Calculated band gap, ionisation energy and electron affinity of films with (11-20) faces

For 13 films with (11-20) faces, the band gap, ionisation energy and electron affinity were calculated with PBEsol, using VASP, and the results are collected in the following table. The crystal structures had been relaxed with r2SCAN before these calculations were made.

```
crystal	crystal structure	film	band gap (eV)	ionisation energy (eV)	electron affinity (eV)
LiTaO3(11-20)	R3c	7.8 Å	3.12	7.046	3.92
MgO(11-20)	wurtzite	8.3 Å	3.06	5.575	2.52
Si2GeSn(11-20)	P3m1	4.1 Å, H-capped	2.41	5.450	3.04
MgCdSe2(11-20)	R3m	10.8 Å	1.80	5.921	4.12
AlBPN(11-20)	P3m1	9.5 Å	1.55	5.050	3.50
ScInN2(11-20)	P3m1	3.6 Å	1.55	4.524	2.97
InGaZnO4(11-20)	R3m	8.2 Å	1.37	6.035	4.67
Si5Sn(11-20)	P3m1	8.0 Å, H-capped	1.09	4.655	3.57
BaCd2P2(11-20)	P-3m1	4.5 Å	1.08	4.008	2.93
Ge2SnTe2Se(11-20)	P3m1	4.2 Å	0.87	4.825	3.95
Rb2PtC2(11-20)	P-3m1	5.5 Å	0.64	1.212	0.58
SrGaSiH(11-20)	P3m1	8.4 Å	0.50	3.915	3.41
B2PN(11-20)	R3m	7.2 Å	0.17	5.063	4.89
```

On the whole, a higher ionisation energy is accompanied by a larger band gap, though some exceptions occur. Exceptions do occur. For B2PN(11-20), an ionisation energy of 5.063 eV is found together with a band gap of 0.17 eV, and for ScInN2(11-20), an ionisation energy of 4.524 eV together with a band gap of 1.55 eV. Thus B2PN(11-20) has the higher ionisation energy, but its band gap is smaller. The highest ionisation energy in the table is found for LiTaO3(11-20), at 7.046 eV, and the lowest ionisation energy for Rb2PtC2(11-20), at 1.212 eV. The 3 crystals that contain oxygen have a mean ionisation energy of 6.219 eV, whereas the mean for the others is 4.462 eV. Although the ionisation energy is almost equal for AlBPN(11-20) (5.050 eV) and B2PN(11-20) (5.063 eV), a clear difference in band gap is found, 1.55 eV compared with 0.17 eV.